The Fermi velocities in this table come from PBEsol calculations in Elk 10.4.9 and cover 12 crystals that contain silver. All structures come from an earlier relaxation with PBE. Mean atomic masses are not from the calculations but from the formulas.

| crystal | structure | mean Fermi velocity (×10⁵ m/s) | mean atomic mass (u) |
|---|---|---|---|
| NiCu2Ag | F-43m | 5.680 | 73 |
| NaAg | Fd-3m | 8.992 | 65 |
| AlAg | C2/m | 9.395 | 67 |
| AgAu2Pd | F-43m | 8.910 | 152 |
| AgW3 | P2/m | 3.689 | 165 |
| AgIrW2 | Pmm2 | 3.829 | 167 |
| AgAu | NiAs type | 8.051 | 152 |
| Al2CuAg | Cm | 9.857 | 56 |
| MgAg | CsCl type | 12.606 | 66 |
| Li2AlAg | Heusler | 10.279 | 37 |
| NiAgAu2 | F-43m | 5.399 | 140 |
| Ag3Au | R-3m | 12.969 | 130 |

Fermi velocity ranges from 3.689 ×10⁵ m/s for AgW3 up to 12.969 ×10⁵ m/s for Ag3Au. On the whole, mean atomic mass falls as Fermi velocity rises in this table, with some exceptions. One exception is Ag3Au: its Fermi velocity is higher than that of NaAg (12.969 ×10⁵ m/s against 8.992 ×10⁵ m/s), yet its mean atomic mass is higher (130 u against 65 u). A further case is AgAu2Pd compared with NiCu2Ag. Its Fermi velocity is higher (8.910 ×10⁵ m/s versus 5.680 ×10⁵ m/s), and still the mean atomic mass comes out higher for AgAu2Pd, at 152 u against 73 u for NiCu2Ag.